## Computed minimum direct gap and lattice parameter a of crystals with the antifluorite structure

Using CP2K with PBEsol, I obtained minimum direct gap and lattice parameter a for 9 crystals with the antifluorite structure. These are listed in the table. The mean atomic mass is given by the formula and was not part of the calculations.

| crystal | minimum direct gap (eV) | mean atomic mass (u) | a (Å) |
|---|---|---|---|
| Li2O | 5.29 | 10.0 | 4.5859 |
| K2S | 2.53 | 36.8 | 7.3594 |
| K2O | 2.40 | 31.4 | 6.3470 |
| Rb2O | 2.24 | 62.3 | 6.7300 |
| K2Se | 2.19 | 52.4 | 7.6383 |
| Na2O | 2.01 | 20.7 | 5.5347 |
| Mg2Si | 1.85 | 25.6 | 6.3350 |
| K2Pt | 1.41 | 91.1 | 7.4680 |
| Sr2Si | 0.23 | 67.8 | 7.5680 |

The largest lattice parameter a in the table belongs to K2Se (7.6383 Å), the smallest to Li2O (4.5859 Å). On the whole, a larger lattice parameter a goes with a higher mean atomic mass in this table. K2Se and K2Pt are an exception. K2Se has the larger lattice parameter a (7.6383 Å against 7.4680 Å). Yet its mean atomic mass is lower, at 52.4 u against 91.1 u. K2S and K2Pt have nearly the same lattice parameter a (7.3594 Å and 7.4680 Å), but clearly different mean atomic masses: 36.8 u and 91.1 u. The series Li2O 4.5859 Å, Na2O 5.5347 Å, K2O 6.3470 Å, Rb2O 6.7300 Å shows the lattice parameter a rising at each step down the group. The mean lattice parameter a is 5.7994 Å for the 4 crystals that contain oxygen and 7.2737 Å for those that do not.